Calculated density, mean nearest-neighbour distance and minimum direct gap for crystals that contain barium

This table reports the density, mean nearest-neighbour distance and minimum direct gap of 6 crystals that contain barium, calculated with rMS-RPBEl using VASP. The mean atomic mass is not a calculated result but follows directly from the chemical formula.

```
crystal           structure  density (g/cm³)  mean atomic mass (u)  mean nearest-neighbour distance (Å)  minimum direct gap (eV)
BaWO4                I4_1/a              6.0                    64                               1.9673                      4.9
Ba2SiO4              I4/mmm              6.0                    52                               2.0827                      3.8
BaSnO3     cubic perovskite              7.0                    61                               2.2591                      1.3
Ba2BiSbO6               R-3              7.2                    70                               2.2057                      2.7
Ba2BiAsO6             Fm-3m              7.3                    65                               2.1551                      2.4
Ba2BiPO6              Fm-3m              7.3                    61                               2.0543                      2.9
```

Moving to entries with a larger mean nearest-neighbour distance, one usually finds that the minimum direct gap is smaller. An exception is Ba2SiO4: its mean nearest-neighbour distance (2.0827 Å) is larger than that of Ba2BiPO6 (2.0543 Å), yet its minimum direct gap, 3.8 eV, is larger than that of Ba2BiPO6 (2.9 eV). The smallest minimum direct gap is found for BaSnO3 (1.3 eV), the largest minimum direct gap for BaWO4 (4.9 eV).